In this table, 11 crystals that contain niobium appear with their density, mean nearest-neighbour distance and density of states near the Fermi level. None of the numbers were measured. All were calculated with PBEsol in Quantum ESPRESSO 7.5.

```
crystal	structure	density (g/cm³)	mean nearest-neighbour distance (Å)	DOS within 0.2 eV of the Fermi level (states/eV per atom)
Ti3Nb3Si4	Amm2	5.851	2.4972	0.40
Hf2Nb2AlN5	I4/mmm	10.094	2.1246	0.31
Nb2Ge3C5	R3m	5.986	2.0072	0.36
ZrNbSi2Ge2	C2	6.698	2.6286	0.25
TaNb2N3	Amm2	10.634	2.2085	0.09
TiNb2N3	P-3m1	7.561	2.1485	0.43
NbAl2Ru3	P4/mmm	8.891	2.6162	0.40
TiNbAlC	R3m	5.323	2.3062	0.30
Ti2NbVN4	R3m	6.536	2.0877	0.49
NbMo3	Cmmm	10.024	2.6992	0.49
Ti2NbVN4	C2/m	6.514	2.0622	0.47
```

Knowing the mean nearest-neighbour distance of a crystal here says little about its density of states near the Fermi level.